### Calculated degree of spin polarisation near the Fermi level, mean nearest-neighbour distance and net spin moment per atom of crystals that contain iron

The following values of degree of spin polarisation near the Fermi level, mean nearest-neighbour distance and net spin moment per atom for 10 crystals that contain iron are calculated, not measured. The calculations used PBE as implemented in Quantum ESPRESSO 7.5.

| crystal | degree of spin polarisation (%) | mean nearest-neighbour distance (Å) | net moment per atom (μB) |
|---|---|---|---|
| CsFeMoP2 (I-4m2) | 43.90 | 2.63 | 0.552 |
| FeAgPd6 (P4/mmm) | 35.47 | 2.74 | 0.611 |
| LaFeSO2 (P4/mmm) | 56.76 | 2.22 | 0.668 |
| InFeO3 (P6_3/mmc) | 38.08 | 2.03 | 0.922 |
| SrFe2Bi2 (I4/mmm) | 10.64 | 2.89 | 1.042 |
| Fe3Si (Fm-3m) | 20.57 | 2.43 | 1.279 |
| Fe2Ni3 (I4/mmm) | 55.27 | 2.51 | 1.429 |
| FeCo2Pt (Heusler) | 79.88 | 2.55 | 1.701 |
| Fe2Pd (Fmmm) | 62.75 | 2.62 | 1.984 |
| FeRh (CsCl type) | 80.13 | 2.61 | 2.130 |

Within this set, the mean nearest-neighbour distance and the degree of spin polarisation near the Fermi level vary largely independently of each other. Although the mean nearest-neighbour distance is nearly equal for CsFeMoP2 and FeRh (2.63 Å against 2.61 Å), their degree of spin polarisation near the Fermi level differs markedly: 43.90 % against 80.13 %.